Here 9 crystals of space group P-6m2 are listed with density of states near the Fermi level, volume per atom, density and formation energy. These values were calculated in VASP 6.6.1 with RPBE.

\begin{tabular}{lrrrr}
\hline
crystal & DOS within 0.2 eV of the Fermi level (states/eV per atom) & volume per atom (Å³) & density (g/cm³) & formation energy (eV/atom) \\
\hline
VMoN2 & 0.435 & 9.5 & 7.62 & -0.474 \\
NbMoN2 & 0.501 & 10.7 & 8.44 & -0.395 \\
HfNb3 & 1.430 & 19.8 & 9.58 & 0.281 \\
ZrHfN2 & 0.284 & 12.1 & 10.21 & -1.536 \\
TaVC2 & 0.485 & 10.3 & 10.32 & -0.407 \\
HfNbN2 & 0.363 & 11.5 & 10.84 & -1.166 \\
TaNbC2 & 0.398 & 11.4 & 10.88 & -0.525 \\
TaMoN2 & 0.593 & 10.6 & 11.92 & -0.375 \\
HfTaC2 & 0.546 & 12.0 & 13.29 & -0.678 \\
\hline
\end{tabular}

A higher density of states near the Fermi level mostly goes with a higher formation energy. This is a tendency, not a strict rule. The tendency fails for HfTaC2 and VMoN2. The density of states near the Fermi level is 0.546 states/eV per atom for HfTaC2 and 0.435 states/eV per atom for VMoN2. The formation energy is -0.678 eV/atom for HfTaC2 and -0.474 eV/atom for VMoN2, so that of HfTaC2 is lower.

Volumes from RPBE tend to be slightly too large. The resulting densities are slightly too low.